Below are 11 crystals of four elements. Their effective electron mass, effective hole mass and band gap were computed at the rVV10 level with VASP 6.6.1. All crystal structures had been optimized with PBEsol before the calculations. A calculation like this cannot settle whether a crystal can be made. Several of the crystals here exist only on paper.

```
crystal	electron mass (mₑ)	hole mass (mₑ)	band gap (eV)
Ga6SbAsP4 (Cm)	0.08	0.136	0.7
YSc2InN4 (I-4m2)	0.30	0.424	0.8
YScGaN3 (P3m1)	0.37	0.640	0.8
AlGaIn4P6 (Cm)	0.09	0.172	0.9
K2HgCl2F2 (I4/mmm)	0.62	0.560	1.7
ZnCdC2O6 (R32)	0.71	2.098	3.1
Al2GaBN4 (I-42m)	0.41	0.618	3.2
K2CdCl2F2 (I4/mmm)	0.49	0.737	3.3
Mg2SiGeN4 (Pc)	0.30	1.562	3.4
K2ZnCl2F2 (I4/mmm)	0.48	0.882	3.7
K2MgCl2F2 (I4/mmm)	0.51	1.661	4.6
```

The largest effective electron mass in the table belongs to ZnCdC2O6, at 0.71 mₑ. The smallest belongs to Ga6SbAsP4, at 0.08 mₑ. There is a general trend between the effective electron mass and the effective hole mass. It is not strict, but a larger effective electron mass mostly means a larger effective hole mass. An exception to the trend: K2HgCl2F2 has a larger effective electron mass than Mg2SiGeN4 (0.62 mₑ against 0.30 mₑ), but a smaller effective hole mass (0.560 mₑ against 1.562 mₑ). The mean effective electron mass depends on the group. It is 0.24 mₑ for the 4 crystals that contain gallium. It is 0.49 mₑ for those that do not. Look at K2ZnCl2F2 0.48 mₑ, K2CdCl2F2 0.49 mₑ, K2HgCl2F2 0.62 mₑ. The crystals differ only in one element, which descends its group. The effective electron mass increases throughout.